Volume per atom and density of states near the Fermi level across crystals of space group Fd-3m

The table below lists 13 crystals of space group Fd-3m with their volume per atom and density of states near the Fermi level, all calculated with r2SCAN in VASP.

| crystal | volume per atom (Å³) | DOS within 0.2 eV of the Fermi level (states/eV per atom) |
|---|---|---|
| Co | 11.24 | 0.80 |
| ZnCu | 12.53 | 0.24 |
| LiZn | 14.20 | 0.29 |
| Ir | 15.40 | 1.71 |
| ZnAg | 15.77 | 0.24 |
| Pd | 15.84 | 1.52 |
| CdCu | 15.99 | 0.25 |
| AlAg | 16.92 | 0.43 |
| LiCd | 18.53 | 0.32 |
| ZnCd | 18.56 | 0.34 |
| Nb | 18.70 | 0.96 |
| MgAl | 18.75 | 0.41 |
| SiSe2 | 48.62 | 0.81 |

We find no clear connection between the volume per atom and the density of states near the Fermi level in these crystals. For the volume per atom, the two extremes are SiSe2, at 48.62 Å³, and Co, at 11.24 Å³. Although ZnAg and Pd share nearly the same volume per atom, 15.77 Å³ and 15.84 Å³, they differ clearly in density of states near the Fermi level, which is 0.24 states/eV per atom for ZnAg and 1.52 states/eV per atom for Pd.